The table below lists the density, mean nearest-neighbour distance and formation energy of 10 crystals that contain carbon, as they were calculated with optB88-vdW in CP2K.

```json
[
  {"crystal": "Y3GaC", "structure": "Pm-3m", "density (g/cm³)": 5.07, "mean nearest-neighbour distance (Å)": 2.6260, "formation energy (eV/atom)": -0.571},
  {"crystal": "Sc3AlC", "structure": "Pm-3m", "density (g/cm³)": 3.18, "mean nearest-neighbour distance (Å)": 2.4344, "formation energy (eV/atom)": -0.709},
  {"crystal": "Ta3Si3Ge5C", "structure": "P3m1", "density (g/cm³)": 6.73, "mean nearest-neighbour distance (Å)": 2.3439, "formation energy (eV/atom)": 0.374},
  {"crystal": "Zr3HfC4", "structure": "Cmmm", "density (g/cm³)": 8.08, "mean nearest-neighbour distance (Å)": 2.3349, "formation energy (eV/atom)": -1.072},
  {"crystal": "Zr3HfC3N", "structure": "Amm2", "density (g/cm³)": 8.25, "mean nearest-neighbour distance (Å)": 2.3181, "formation energy (eV/atom)": -1.366},
  {"crystal": "Sn5C3", "structure": "Cm", "density (g/cm³)": 6.04, "mean nearest-neighbour distance (Å)": 2.2985, "formation energy (eV/atom)": 1.015},
  {"crystal": "ZrTa3C4", "structure": "Pmmm", "density (g/cm³)": 12.29, "mean nearest-neighbour distance (Å)": 2.2393, "formation energy (eV/atom)": -0.845},
  {"crystal": "SiPb7C8", "structure": "P3m1", "density (g/cm³)": 8.98, "mean nearest-neighbour distance (Å)": 2.1445, "formation energy (eV/atom)": 1.422},
  {"crystal": "Si4GeSnC4", "structure": "Cm", "density (g/cm³)": 4.36, "mean nearest-neighbour distance (Å)": 1.9750, "formation energy (eV/atom)": 0.242},
  {"crystal": "Si4GeC5", "structure": "R3m", "density (g/cm³)": 3.63, "mean nearest-neighbour distance (Å)": 1.9045, "formation energy (eV/atom)": 0.554}
]
```

Of all the crystals listed, ZrTa3C4 had the highest density and Sc3AlC the lowest. The values of the formation energy were scattered without a clear pattern when set against the density. The 3 crystals that contain zirconium had a mean density of 9.54 g/cm³, the others one of 5.43 g/cm³.